## Calculated Debye temperature, bulk modulus and density of crystals of space group Cmmm

Here we summarize MACE-MPA-0 calculations in MACE 0.3.16 of the Debye temperature, bulk modulus and density for 7 crystals of space group Cmmm.

```
crystal    elastic Debye temperature (K)  bulk modulus (GPa)  density (g/cm³)
SiGe2SnO8                         722.53                 212              5.8
Hf3TiGe4                          277.79                 100              9.5
Ca8Bi4SO                          253.54                  39              4.8
VW3Si8                            626.63                 271              8.6
Mg5ZnSe6                          364.99                  63              4.4
LaCo4Ni                           321.41                 126              8.2
TaW7                              355.74                 352             18.7
```

The density and the bulk modulus tend to move in the same direction here, so crystals with a higher density generally have a higher bulk modulus. The trend does not hold for Hf3TiGe4 and SiGe2SnO8. With 9.5 g/cm³ against 5.8 g/cm³, Hf3TiGe4 has the higher density, and still its bulk modulus, at 100 GPa, is lower than that of SiGe2SnO8, at 212 GPa. The density is highest for TaW7, with 18.7 g/cm³, and lowest for Mg5ZnSe6, with 4.4 g/cm³.